**Films with (100) faces and their ionisation energy, electron affinity, band gap and surface energy**

Set out below are the ionisation energy, electron affinity, band gap and surface energy of 12 films with (100) faces. Every value was calculated with Quantum ESPRESSO 7.5, using PBE.

| crystal | crystal structure | film | ionisation energy (eV) | electron affinity (eV) | band gap (eV) | surface energy (J/m²) |
|---|---|---|---|---|---|---|
| LaScAl2O6(100) | Imm2 | 8.0 Å | 6.226 | 3.23 | 3.0 | 1.4 |
| LiGeBO4(100) | I-4 | 11.4 Å | 7.185 | 3.77 | 3.4 | 1.4 |
| HfO2(100) | P4_2/nmc | 14.4 Å | 5.732 | 1.92 | 3.8 | 1.0 |
| Al3AsP2(100) | Pmn2_1 | 7.9 Å | 5.628 | 4.30 | 1.3 | 0.8 |
| Mg3ZnO4(100) | I4/mmm | 10.7 Å | 4.775 | 2.47 | 2.3 | 0.8 |
| CaTa2O6(100) | P4_2/mnm | 7.4 Å | 7.655 | 4.43 | 3.2 | 0.7 |
| GaIn2As2P(100) | Imm2 | 6.3 Å | 4.989 | 4.45 | 0.5 | 0.5 |
| Pb5SeS4(100) | C2/m | 18.5 Å | 4.571 | 3.88 | 0.7 | 0.4 |
| Pb5Te4Se(100) | C2/m | 19.8 Å | 4.817 | 4.02 | 0.8 | 0.3 |
| In2TeS(100) | Pmn2_1 | 6.4 Å | 5.347 | 4.89 | 0.5 | 0.3 |
| Cs2S3(100) | Cmc2_1 | 7.8 Å | 4.137 | 2.43 | 1.7 | 0.1 |
| CuBiSCl2(100) | Cmcm | 4.0 Å | 6.037 | 4.45 | 1.6 | 0.1 |

Averaged over the 5 crystals that contain oxygen, the band gap is 3.1 eV, compared with 1.0 eV for the others. The band gap and the electron affinity broadly move in opposite directions: where the one is larger, the other is usually smaller. Compare LiGeBO4(100) with Cs2S3(100). With 3.4 eV against 1.7 eV, LiGeBO4(100) has a larger band gap, yet its electron affinity of 3.77 eV is larger than the 2.43 eV of Cs2S3(100).